For 15 crystals of space group P3m1, the elastic constant C11, mean nearest-neighbour distance, Poisson's ratio and maximum zone-centre phonon frequency without LO shift given below were obtained from PBE calculations carried out in VASP 6.6.1.

```
crystal     C11 (GPa)  mean nearest-neighbour distance (Å)  Poisson's ratio  max. phonon at Γ, no LO shift (cm⁻¹)
Si5SnC6         417.1                                 1.90            0.181                                 907.7
Ga3AlN4         335.8                                 1.94            0.246                                 739.5
Al2BSb2As       114.5                                 2.39            0.246                                 567.2
YGaO3           233.1                                 2.00            0.249                                 666.2
YScInN3         329.2                                 2.33            0.262                                 573.6
Ga2InBSb4        77.2                                 2.57            0.265                                 506.0
HgSiPN          139.7                                 2.00            0.290                                 914.5
Zn4TeSe2S        90.0                                 2.46            0.295                                 294.5
Zn3HgSeS3        92.4                                 2.40            0.317                                 317.0
Mg2ZnS3          97.1                                 2.41            0.331                                 375.6
ZnHgSe2          68.6                                 2.57            0.333                                 192.6
Mg4Te2SeS        59.8                                 2.62            0.345                                 348.5
ZnCd2HgSe4       65.7                                 2.62            0.348                                 206.1
LiYSO           126.4                                 2.19            0.352                                 485.1
GaAgO2          116.8                                 1.96            0.393                                 690.5
```

A higher elastic constant C11 is, for most entries, accompanied by a smaller mean nearest-neighbour distance. Compared with GaAgO2, YScInN3 combines a higher elastic constant C11 (329.2 GPa versus 116.8 GPa) with a larger mean nearest-neighbour distance (2.33 Å versus 1.96 Å), contrary to the tendency stated above.

The 3 crystals that contain nitrogen have a mean elastic constant C11 of 268.2 GPa, compared with 129.9 GPa for the others. With 417.1 GPa, Si5SnC6 has the highest elastic constant C11 of all entries, whereas the elastic constant C11 of Mg4Te2SeS, 59.8 GPa, is the lowest. Whether each of these crystals can actually be made is not established by such calculations. Some are known only on paper.